Data set: gap between filled and empty levels, maximum shift of a host atom and defect formation energy of point defects in crystals that contain tantalum

This table lists the gap between filled and empty levels, maximum shift of a host atom and defect formation energy of 9 point defects in crystals that contain tantalum. We calculate all values with r2SCAN in VASP 6.6.1.

```
crystal     crystal structure                                             defect  gap between filled and empty levels (eV)  max. shift of a host atom (Å)  defect formation energy (eV)
KTaO3        cubic perovskite                       Ta vacancy, cell of 39 atoms                                      0.00                           0.12                         19.46
K2TaNbO6                Fm-3m                       Nb vacancy, cell of 39 atoms                                      0.00                           0.11                         18.76
Ta3NbO10                   Pm         O vacancy (site 8 of 10), cell of 27 atoms                                      0.80                           1.15                          6.28
YTaSi2O8                I-4m2          O vacancy (site 1 of 2), cell of 35 atoms                                      1.84                           0.23                          5.69
Ta2Nb4AsP5                 Cm         Nb vacancy (site 2 of 4), cell of 35 atoms                                      0.00                           0.07                          4.52
LuYTa2O8                   C2                  Lu interstitial, cell of 25 atoms                                      0.00                           0.36                          3.71
TaFeSb           half-Heusler                Fe-on-Sb antisite, cell of 24 atoms                                      0.00                           0.06                          3.09
Na2TaNbO6                  C2                  Nb interstitial, cell of 31 atoms                                      0.88                           2.69                          3.06
TaNb3P4                    Cm  Ta-on-Nb antisite (site 2 of 3), cell of 24 atoms                                      0.00                           0.00                          0.18
```

The table's largest maximum shift of a host atom belongs to the Nb interstitial in Na2TaNbO6 (2.69 Å), its smallest to the Ta-on-Nb antisite in TaNb3P4 (0.00 Å). In most cases, a crystal whose gap between filled and empty levels is larger also has a larger maximum shift of a host atom. The tendency does not hold for the O vacancy in YTaSi2O8 and the O vacancy in Ta3NbO10. Although the O vacancy in YTaSi2O8 has a larger gap between filled and empty levels (1.84 eV, against 0.80 eV for the O vacancy in Ta3NbO10), its maximum shift of a host atom of 0.23 Å is smaller than the 1.15 Å of the O vacancy in Ta3NbO10. Defect energies here refer to neutral defects, with atoms exchanged with the pure elements.